Calculated volume per atom, minimum optical phonon frequency, maximum zone-centre phonon frequency without LO shift and density of crystals that contain aluminium

Calculated values of volume per atom, minimum optical phonon frequency, maximum zone-centre phonon frequency without LO shift and density follow for 7 crystals that contain aluminium. Method: r2SCAN. Program: VASP.

```
crystal     structure  volume per atom (Å³)  min. optical phonon at Γ (cm⁻¹)  max. phonon at Γ, no LO shift (cm⁻¹)  density (g/cm³)
Al2Ga2Sb3P         Pm                  26.9                            47.45                                400.65              4.6
AlInSbAs          R3m                  28.9                            49.55                                350.19              4.9
AlGa2InAs4      P-4m2                  24.1                            53.65                                373.09              5.0
AlInBiP          Pmm2                  28.6                            55.30                                350.04              5.5
TaAlO4           Cmmm                  10.3                           109.33                                862.20              7.3
MnAlNi2       Heusler                  12.0                           192.73                                322.74              6.9
AlMoN2          P-3m1                   9.2                           236.10                                739.05              6.8
```

A higher minimum optical phonon frequency tends to go with a higher density, though not in every case. One exception: AlMoN2 has a higher minimum optical phonon frequency than TaAlO4, 236.10 cm⁻¹ against 109.33 cm⁻¹, but a lower density, 6.8 g/cm³ against 7.3 g/cm³. The 3 crystals that contain indium have a mean density of 5.1 g/cm³. The others average 6.4 g/cm³. TaAlO4 has the highest density in the table, at 7.3 g/cm³, and Al2Ga2Sb3P the lowest, at 4.6 g/cm³.